**Computed density and volume per atom across crystals of two elements**

Calculated with PBE in the unnamed plane-wave code, the density and volume per atom of 18 crystals of two elements are collected in the table below. Mean atomic masses were derived from the formulas, not obtained from the calculations.

```
crystal               density (g/cm³)  mean atomic mass (u)  volume per atom (Å³)
Cu2H3 (Pm-3m)                     5.8                 26.02                   7.5
SiB4 (P3m1)                       2.5                 14.27                   9.5
CoO (rock salt)                   6.5                 37.47                   9.7
CoSi (P4/nmm)                     6.6                 43.51                  10.9
Ni3Si (P1)                        7.7                 51.04                  11.0
HfC (NiAs type)                  12.6                 95.25                  12.6
NaH (P4/nmm)                      1.4                 12.00                  14.1
Si3C (P-4m2)                      2.7                 24.07                  14.9
Si2Ge (Cmmm)                      4.3                 42.93                  16.5
Ru2Sn (P6/mmm)                   10.7                106.95                  16.5
BaRu3 (I4/mmm)                   10.3                110.13                  17.8
AlPd4 (P-43m)                     8.3                 90.53                  18.0
Nb2Br (I4_1/amd)                  7.4                 88.57                  19.9
Na2Pd (antifluorite)              3.1                 50.80                  27.4
BeTe2 (P3m1)                      5.0                 88.07                  29.4
SnSe2 (P-3m1)                     5.0                 92.22                  30.4
BaS (P6_3/mmc)                    3.5                 84.70                  40.0
SbP3 (P31m)                       2.0                 53.67                  43.8
```

The highest density in the table belongs to HfC (12.6 g/cm³), the lowest to NaH (1.4 g/cm³). Density and mean atomic mass tend to rise together here, with some exceptions.

Compare Cu2H3 with SbP3. The density of Cu2H3 is higher (5.8 g/cm³ against 2.0 g/cm³), yet its mean atomic mass (26.02 u) is lower than that of SbP3 (53.67 u). Volume per atom explains the result: 43.8 Å³ for SbP3 against 7.5 Å³ for Cu2H3. This more than offsets the heavier atoms of SbP3 and makes it the less dense crystal. Comparing Ni3Si with SnSe2 gives another exception. The density is higher for Ni3Si (7.7 g/cm³, compared with 5.0 g/cm³ for SnSe2), yet the mean atomic mass of Ni3Si is lower (51.04 u, compared with 92.22 u for SnSe2). Although the atoms of SnSe2 are heavier than those of Ni3Si, its volume per atom of 30.4 Å³, against 11.0 Å³, makes it the less dense of the two.